Calculated c-axis product of resistivity and mean free path, heat capacity at 300 K and mean nearest-neighbour distance for crystals of space group P4/mmm

For 19 crystals of space group P4/mmm, I calculated the c-axis product of resistivity and mean free path, heat capacity at 300 K and mean nearest-neighbour distance with PBEsol in VASP 6.6.1, and the results are in the table below.

```
crystal	c-axis product of resistivity and mean free path (×10⁻¹⁶ Ω m²)	isobaric heat capacity at 300 K (J/(K·mol of atoms))	mean nearest-neighbour distance (Å)
ZrAl	12.647	23.7	2.9687
CdPt	8.878	25.1	2.8369
TaNbMo2	6.626	24.0	2.7655
PtRh	3.142	25.3	2.7197
RhIr	3.794	24.7	2.6888
PdRu	3.161	25.3	2.6713
Ti2RuMo	8.189	23.7	2.6610
CuRh	5.538	25.1	2.6046
NiCu2Ag	8.288	24.6	2.5841
Al2CuRu	12.092	22.9	2.5617
ZnNiCu2	18.575	24.1	2.5050
Co2RuSi3	37.119	23.2	2.4182
Co2NiSi3	14.782	23.6	2.3876
ZrHfC2	29.076	18.9	2.3189
ZrTaC2	9.276	18.8	2.2647
HfNbC2	9.017	18.9	2.2572
HfTaC2	8.899	18.8	2.2505
HfTiC2	24.345	18.4	2.2300
TiTaC2	9.407	18.0	2.1803
```

Crystals with a higher heat capacity at 300 K mostly have a larger mean nearest-neighbour distance as well, though not in every case. CuRh and ZrAl go the other way. The heat capacity at 300 K is 25.1 J/(K·mol of atoms) for CuRh and 23.7 J/(K·mol of atoms) for ZrAl, so higher for CuRh, but the mean nearest-neighbour distance of CuRh is smaller, 2.6046 Å against 2.9687 Å. The 6 crystals that contain carbon have a mean heat capacity at 300 K of 18.6 J/(K·mol of atoms), and the others one of 24.3 J/(K·mol of atoms).